The table below lists the distance to the site's neighbours and change in volume per atom of 8 indium-doped crystals, all calculated with LDA in Quantum ESPRESSO.

```
crystal	crystal structure	defect	mean distance to neighbours (Å)	change in volume (%)
Ca2Au2Pb	P4/mbm	In-doped, cell of 30 atoms	3.3819	-0.457
CdS	rock salt	In-doped, cell of 32 atoms	2.6443	0.392
MgCdTe2	P4/mmm	In-doped, cell of 32 atoms	2.9509	0.472
CdO	rock salt	In-doped, cell of 32 atoms	2.2040	0.552
CdHg2Te3	C222	In-doped, cell of 24 atoms	2.8270	1.139
AlCuPt2	P4/mmm	In-doped, cell of 32 atoms	2.7270	1.452
Nb3Ga3N8	P-6	In-doped, cell of 28 atoms	2.0904	2.082
Si3N4	I-43d	In-doped, cell of 28 atoms	2.0456	4.476
```

- Of the crystals in the table, In-doped Si3N4 has the largest change in volume per atom, at 4.476 %, and In-doped Ca2Au2Pb the smallest, at -0.457 %.
- As a rule, crystals with a larger distance to the site's neighbours tend to have a smaller change in volume per atom, though the tendency is not strict.
- Compare In-doped CdHg2Te3 with In-doped CdS. Although In-doped CdHg2Te3 has the larger distance to the site's neighbours (2.8270 Å versus 2.6443 Å), its change in volume per atom of 1.139 % is larger than that of In-doped CdS, which is 0.392 %.